# Crystals of space group Imm2 that contain silicon: density of states near the Fermi level, density and mean nearest-neighbour distance

Calculated values of density of states near the Fermi level, density and mean nearest-neighbour distance are given for 11 crystals of space group Imm2 that contain silicon. The calculations used PBEsol in VASP 6.6.1.

| crystal | DOS within 0.2 eV of the Fermi level (states/eV per atom) | density (g/cm³) | mean nearest-neighbour distance (Å) |
|---|---|---|---|
| TiTaVSi3 | 0.7 | 6.46 | 2.46 |
| Mo3SiO4 | 0.6 | 7.25 | 2.15 |
| V3Co2RuSi3 | 0.5 | 6.07 | 2.33 |
| La2HgSi2Pb | 0.4 | 8.13 | 2.79 |
| La2ZnSi2Pb | 0.4 | 7.06 | 2.69 |
| HfSi2Ge2C | 0.4 | 5.93 | 2.18 |
| FeNiRuSi6 | 0.3 | 5.32 | 2.31 |
| Si2GeSnC2 | 0.2 | 5.10 | 2.04 |
| CoNiPdSi6 | 0.2 | 5.31 | 2.33 |
| SiGeC | 0.1 | 4.41 | 2.04 |
| Si5GeC4 | 0.1 | 3.67 | 1.94 |

The largest mean nearest-neighbour distance belongs to La2HgSi2Pb and the smallest mean nearest-neighbour distance to Si5GeC4. As a tendency, a higher density goes with a larger mean nearest-neighbour distance. Mo3SiO4 and CoNiPdSi6 run against this: Mo3SiO4 has the higher density (7.25 g/cm³ against 5.31 g/cm³), yet its mean nearest-neighbour distance is smaller, 2.15 Å against 2.33 Å.